**Debye temperature and minimum optical phonon frequency of crystals of space group Cm**

In the table that follows, each of 10 crystals of space group Cm is listed with its Debye temperature and minimum optical phonon frequency, as calculated in UPET 0.3.1 with PET-OMat-S.

| crystal | elastic Debye temperature (K) | min. optical phonon at Γ (cm⁻¹) |
|---|---|---|
| ScAlIn2N4 | 468.29 | 93.78 |
| Cu4AgRh | 282.73 | 114.90 |
| Si3Ge3Sn2 | 320.65 | 44.05 |
| Mg3Cd3Te5Se | 173.19 | 27.68 |
| Nb3Co6NiW3 | 417.95 | 85.12 |
| TaAl2Co3 | 378.46 | 95.68 |
| ZnCdHgS3 | 229.49 | 36.36 |
| In3CuSn | 84.96 | 11.35 |
| Si10GeC | 571.07 | 93.07 |
| MnFe2CoB2 | 639.34 | 137.70 |

If we order the crystals by minimum optical phonon frequency, the Debye temperature mostly increases along the list, so a higher minimum optical phonon frequency tends to come with a higher Debye temperature. One exception is Cu4AgRh compared with Nb3Co6NiW3. Its minimum optical phonon frequency of 114.90 cm⁻¹ exceeds the 85.12 cm⁻¹ of Nb3Co6NiW3, while its Debye temperature of 282.73 K is lower than the 417.95 K of Nb3Co6NiW3. Likewise, TaAl2Co3 has a higher minimum optical phonon frequency than Si10GeC (95.68 cm⁻¹ versus 93.07 cm⁻¹), but its Debye temperature is lower, with 378.46 K for TaAl2Co3 compared with 571.07 K for Si10GeC. The Debye temperature is highest for MnFe2CoB2, at 639.34 K, and lowest for In3CuSn, at 84.96 K.